Below are 9 crystals that contain vanadium with their Fermi velocity, mean nearest-neighbour distance and density. The values come from calculations with rVV10, run in VASP. Unlike the other values, the mean atomic mass follows directly from the formula.

```
crystal          mean Fermi velocity (×10⁵ m/s)  mean nearest-neighbour distance (Å)  mean atomic mass (u)  density (g/cm³)
TiV (WC type)                             2.378                                 2.79                 49.40            5.268
NbV (CsCl type)                           4.004                                 2.76                 71.92            7.412
VAl (WC type)                             3.571                                 2.72                 38.96            4.449
VMn (WC type)                             2.565                                 2.57                 52.94            6.982
HfVP2 (Imm2)                              2.052                                 2.49                 72.84            7.479
NbVP2 (Imm2)                              2.383                                 2.47                 51.45            5.649
TaVP2 (Imm2)                              2.538                                 2.46                 73.46            8.126
VMoP2 (Imm2)                              3.473                                 2.44                 52.21            6.079
VCrP2 (Imm2)                              2.733                                 2.37                 41.22            5.232
```

TiV has the largest mean nearest-neighbour distance in the table, 2.79 Å. VCrP2 has the smallest mean nearest-neighbour distance, 2.37 Å. The mean nearest-neighbour distance does not follow the density in any clear way.